The density of states near the Fermi level and volume per atom of 8 crystals that contain oxygen are tabulated below. I obtained them from calculations with PBEsol, carried out in VASP 6.6.1.

\begin{tabular}{lrrr}
\hline
crystal & structure & DOS within 0.2 eV of the Fermi level (states/eV per atom) & volume per atom (Å³) \\
\hline
BaCrO3 & cubic perovskite & 0.691 & 11.7 \\
Zr2GeO3 & P-6m2 & 0.515 & 13.2 \\
GaCuTeO & P3m1 & 0.494 & 18.1 \\
SrZrVPbO6 & F-43m & 0.327 & 12.6 \\
TaIrO4 & Cmmm & 0.254 & 11.2 \\
Sr3Cu2O5 & Immm & 0.233 & 13.8 \\
KCuSbO3 & Imm2 & 0.202 & 13.7 \\
Zn2SnO3 & I4/mmm & 0.129 & 12.2 \\
\hline
\end{tabular}

Of all entries, BaCrO3 shows the highest density of states near the Fermi level (0.691 states/eV per atom), while Zn2SnO3 shows the lowest density of states near the Fermi level (0.129 states/eV per atom). Density of states near the Fermi level and volume per atom do not appear to be related in any obvious way here.